Gap between filled and empty levels, outward shift of the neighbours and maximum shift of a host atom for point defects in crystals that contain oxygen

I computed gap between filled and empty levels, outward shift of the neighbours and maximum shift of a host atom for 9 point defects in crystals that contain oxygen with r2SCAN, using the unnamed plane-wave code. The results are in the table.

| crystal | crystal structure | defect | gap between filled and empty levels (eV) | mean outward shift of neighbours (Å) | max. shift of a host atom (Å) |
|---|---|---|---|---|---|
| Si3GeO8 | P1 | Ge-on-Si antisite (site 2 of 3), cell of 24 atoms | 5.4 | 0.089 | 0.48 |
| BaO2 | Pnma | O vacancy (site 1 of 2), cell of 23 atoms | 3.9 | −1.107 | 1.12 |
| K2WO4 | C2/m | W vacancy, cell of 27 atoms | 2.4 | −0.599 | 1.25 |
| WMoO6 | P4cc | Mo vacancy, cell of 31 atoms | 0.3 | −0.409 | 1.78 |
| Mg7ZnO8 | Cmmm | Mg vacancy (site 3 of 4), cell of 63 atoms | 0.1 | 0.159 | 0.19 |
| Ba2LaTaO6 | R-3 | Ba vacancy, cell of 29 atoms | 0.0 | 0.181 | 0.19 |
| Li2SiO3 | Cmc2_1 | Li vacancy, cell of 47 atoms | 0.0 | 0.144 | 0.20 |
| ZnCr2O4 | I4_1/amd | Zn vacancy, cell of 27 atoms | 0.0 | 0.111 | 0.11 |
| MgZnO2 | P3m1 | Zn vacancy (site 3 of 3), cell of 47 atoms | 0.0 | 0.108 | 0.13 |

3 crystals contain zinc. Their gap between filled and empty levels averages 0.0 eV, against 2.0 eV for the remaining ones. The outward shift of the neighbours and the gap between filled and empty levels tend to move in opposite directions here. One exception: the Mg vacancy in Mg7ZnO8 has a larger outward shift of the neighbours than the Zn vacancy in MgZnO2, 0.159 Å against 0.108 Å, but its gap between filled and empty levels is larger, 0.1 eV against 0.0 eV.